Density and mean nearest-neighbour distance of crystals that contain iron, calculated

We calculated density and mean nearest-neighbour distance for 12 crystals that contain iron. The runs used CHGNet 0.3.0 in the chgnet package. Results are in the table. Mean atomic mass is included for reference. It is derived from the formula alone.

<table>
<tr><th>crystal</th><th>structure</th><th>mean atomic mass (u)</th><th>density (g/cm³)</th><th>mean nearest-neighbour distance (Å)</th></tr>
<tr><td>FeAsO3</td><td>R3m</td><td>35.75</td><td>4.32</td><td>1.8665</td></tr>
<tr><td>FeNiB2</td><td>Pmn2_1</td><td>34.04</td><td>7.05</td><td>1.9590</td></tr>
<tr><td>TiFe3O6</td><td>R3</td><td>31.14</td><td>4.83</td><td>1.9620</td></tr>
<tr><td>FeRuSb2O6</td><td>R3</td><td>49.64</td><td>6.02</td><td>2.0336</td></tr>
<tr><td>SrCaNbFeO6</td><td>F-43m</td><td>37.24</td><td>4.83</td><td>2.1641</td></tr>
<tr><td>Ca2Fe2BrClO4</td><td>Cm</td><td>37.12</td><td>3.53</td><td>2.2233</td></tr>
<tr><td>Fe5Si3</td><td>P6_3/mcm</td><td>45.44</td><td>6.79</td><td>2.2974</td></tr>
<tr><td>FeCo</td><td>CsCl type</td><td>57.39</td><td>8.37</td><td>2.4548</td></tr>
<tr><td>Fe7Pd</td><td>Cmmm</td><td>62.17</td><td>8.41</td><td>2.4618</td></tr>
<tr><td>Fe2NiPt</td><td>Pmm2</td><td>91.37</td><td>12.12</td><td>2.5609</td></tr>
<tr><td>HfFe2</td><td>P6_3/mmc</td><td>96.73</td><td>11.29</td><td>2.6034</td></tr>
<tr><td>Fe3Sn</td><td>Fm-3m</td><td>71.56</td><td>8.68</td><td>2.6098</td></tr>
</table>

The mean nearest-neighbour distance ranges from 1.8665 Å for FeAsO3 to 2.6098 Å for Fe3Sn. Sorting by mean nearest-neighbour distance roughly sorts by mean atomic mass too. A larger mean nearest-neighbour distance mostly means a higher mean atomic mass.

TiFe3O6 and FeAsO3 do not fit. With 1.9620 Å against 1.8665 Å, TiFe3O6 has the larger mean nearest-neighbour distance. Its mean atomic mass, 31.14 u, is nonetheless lower than that of FeAsO3, 35.75 u. Compare also Ca2Fe2BrClO4 with FeRuSb2O6. The mean nearest-neighbour distance is larger for Ca2Fe2BrClO4 (2.2233 Å) than for FeRuSb2O6 (2.0336 Å). The mean atomic mass does not follow. It is lower for Ca2Fe2BrClO4 (37.12 u) than for FeRuSb2O6 (49.64 u).